## The formation energy and Young's modulus of crystals that contain iridium as calculated

The table below lists the formation energy and Young's modulus of 8 crystals that contain iridium, as I calculated them with MACE-MPA-0 in MACE.

| crystal | structure | formation energy (eV/atom) | Young's modulus (GPa) |
|---|---|---|---|
| Sr2TiIrO6 | P4/mbm | -2.5288 | 163.72 |
| IrRu3O8 | Immm | -1.1156 | 212.60 |
| PtIrSi2 | P2_1/m | -0.7234 | 238.73 |
| NiIrRuSi6 | Imm2 | -0.4022 | 65.64 |
| Fe3Ir3AsP2 | Pm | -0.2416 | 158.51 |
| IrMoTe2Se2 | P2/m | -0.2212 | 110.52 |
| CoIrGe2 | P2_1 | -0.1943 | 141.12 |
| Co2Ir | C2/c | 0.0152 | 316.25 |

Knowing the formation energy of a crystal in this table tells little about its Young's modulus. Of the crystals listed, Co2Ir has the highest formation energy (0.0152 eV/atom) and Sr2TiIrO6 the lowest formation energy (-2.5288 eV/atom).